Below are calculated Poisson's ratio, formation energy and transverse speed of sound for 6 crystals of space group R3m. Method: PBE, program: VASP 6.6.1.

| crystal | Poisson's ratio | formation energy (eV/atom) | transverse speed of sound (km/s) |
|---|---|---|---|
| ScAlN2 | 0.336 | -1.3894 | 4.2 |
| NaScPBr | 0.270 | -1.2753 | 2.5 |
| ZnCd3TeSe3 | 0.336 | -0.5780 | 1.8 |
| ZnCd3Te3Se | 0.327 | -0.4891 | 1.7 |
| Cd3Hg2Se2S3 | 0.356 | -0.4334 | 1.6 |
| ZnGeAs2 | 0.291 | -0.1050 | 2.3 |

Of all the crystals here, ScAlN2 has the lowest formation energy, -1.3894 eV/atom, and ZnGeAs2 the highest, -0.1050 eV/atom. There is a rough inverse trend. A higher transverse speed of sound usually comes with a lower formation energy. ZnGeAs2 and ZnCd3Te3Se go against this. ZnGeAs2 has the higher transverse speed of sound of the two (2.3 km/s against 1.7 km/s), yet its formation energy is higher: -0.1050 eV/atom against -0.4891 eV/atom. Splitting the table: 3 crystals contain zinc, and their mean formation energy is -0.3907 eV/atom, against -1.0327 eV/atom for the remaining ones.